Calculated Poisson's ratio, volume per atom, density and transverse speed of sound of crystals that contain cobalt

We calculated the Poisson's ratio, volume per atom, density and transverse speed of sound of 8 crystals that contain cobalt with EAM, using LAMMPS, and collect the results here.

| crystal | Poisson's ratio | volume per atom (Å³) | density (g/cm³) | transverse speed of sound (km/s) |
|---|---|---|---|---|
| Co2Au3 (R-3m) | 0.38 | 14.7 | 16.0 | 1.66 |
| CoCu2Pt (Pmmm) | 0.36 | 11.9 | 13.3 | 1.98 |
| Fe14CoPd (Pm-3m) | 0.31 | 11.8 | 8.3 | 3.04 |
| Fe2CoNi4Pd (Pmma) | 0.33 | 11.7 | 9.1 | 2.49 |
| Fe2CoNi (P4/mmm) | 0.35 | 11.5 | 8.3 | 2.34 |
| Co4Ni5Cu3 (Pmm2) | 0.31 | 11.2 | 8.9 | 2.87 |
| CoNi2Cu (R3m) | 0.30 | 11.2 | 8.9 | 2.89 |
| FeCoNi2 (Pmm2) | 0.32 | 11.1 | 8.6 | 2.71 |

The Poisson's ratio and the transverse speed of sound tend to move in opposite directions, so a higher Poisson's ratio usually comes with a lower transverse speed of sound. Compare Fe14CoPd and CoNi2Cu. The Poisson's ratio is higher for Fe14CoPd (0.31 against 0.30), but the transverse speed of sound of Fe14CoPd is higher (3.04 km/s against 2.89 km/s), contrary to the trend.

The Poisson's ratio spans from 0.30 for CoNi2Cu to 0.38 for Co2Au3. The mean Poisson's ratio is 0.32 for the 5 crystals that contain nickel and 0.35 for all others.